The table lists the Grüneisen parameter and mean nearest-neighbour distance of 12 crystals of two elements. The values were calculated with PBEsol in Quantum ESPRESSO 7.5.

```
crystal             Grüneisen parameter at 300 K  mean nearest-neighbour distance (Å)
Sr3Ca (Cu3Au type)                         0.990                                 4.10
LaY (P4/mmm)                               0.702                                 3.57
LiPb (CsCl type)                           1.594                                 3.04
ScAl (CsCl type)                           1.561                                 2.89
BaSi2 (P4_332)                             1.283                                 2.74
GaSb (zinc blende)                         0.727                                 2.64
ScP (rock salt)                            1.424                                 2.62
SiSn (zinc blende)                         0.593                                 2.59
GaMo3 (Pm-3n)                              1.768                                 2.53
GaAs (zinc blende)                         0.751                                 2.45
HfN (rock salt)                            1.839                                 2.25
GaN (P4_2/mnm)                             0.764                                 1.92
```

HfN has the largest Grüneisen parameter in the table (1.839). The smallest belongs to SiSn (0.593). The mean nearest-neighbour distance does not follow the Grüneisen parameter in any clear way here.